### Mean nearest-neighbour distance and minimum direct gap: results for sheets that contain selenium

Here are the calculated mean nearest-neighbour distance and minimum direct gap of 9 sheets that contain selenium. Method: r2SCAN+D3(BJ), run in VASP 6.6.1.

```
crystal                        form  mean nearest-neighbour distance (Å)  minimum direct gap (eV)
BiSbSe3                    3 layers                                2.856                      0.5
BiSbTe2Se   turned 180°, Te over Se                                3.010                      0.7
ZrHfSe3S                   2 layers                                2.608                      0.9
InSbSe3                    2 layers                                2.759                      1.0
BiSb3Se6               single layer                                2.783                      1.1
PtSeS                      3 layers                                2.438                      1.2
SnSeS          parallel, Se over Sn                                2.626                      1.4
Ga2InTeSe2             single layer                                2.531                      1.6
WMo3Se4S4              single layer                                2.444                      1.7
```

The mean nearest-neighbour distance is largest for BiSbTe2Se, with 3.010 Å, and smallest for PtSeS, with 2.438 Å. Crystals with a larger minimum direct gap mostly have a smaller mean nearest-neighbour distance. Compare BiSb3Se6 and ZrHfSe3S. BiSb3Se6 has a larger minimum direct gap (1.1 eV, against 0.9 eV for ZrHfSe3S), but a larger mean nearest-neighbour distance (2.783 Å, against 2.608 Å). Ga2InTeSe2 and PtSeS break the trend too. The minimum direct gap is 1.6 eV for Ga2InTeSe2 and 1.2 eV for PtSeS, so it is larger for Ga2InTeSe2. The mean nearest-neighbour distance is 2.531 Å for Ga2InTeSe2 and 2.438 Å for PtSeS, so Ga2InTeSe2's mean nearest-neighbour distance is larger.